## Shear modulus and Poisson's ratio of crystals that contain mercury

Here we look at 7 crystals that contain mercury. For each of them the table gives the shear modulus and Poisson's ratio, calculated with Stillinger-Weber in LAMMPS. These results do not establish that each crystal can be made. A few of them exist only as entries on paper.

| crystal | structure | shear modulus (GPa) | Poisson's ratio |
|---|---|---|---|
| Cd6HgTe6Se | Cm | 20.20 | 0.301 |
| ZnCdHgSe3 | Imm2 | 25.10 | 0.307 |
| Zn2CdHgS4 | P3m1 | 32.58 | 0.323 |
| Zn2HgSe2S | I-4m2 | 27.18 | 0.325 |
| HgSe | zinc blende | 18.81 | 0.338 |
| CdHg4Te4S | Cm | 16.11 | 0.345 |
| Hg5Te4Se | I-4 | 15.12 | 0.346 |

Of all the crystals listed, Zn2CdHgS4 has the highest shear modulus, at 32.58 GPa. The lowest shear modulus belongs to Hg5Te4Se, at 15.12 GPa. There is a tendency in the table for the shear modulus to be lower where the Poisson's ratio is higher. An exception is Zn2CdHgS4. Its Poisson's ratio (0.323) is higher than that of Cd6HgTe6Se (0.301), while its shear modulus (32.58 GPa) is higher than that of Cd6HgTe6Se (20.20 GPa).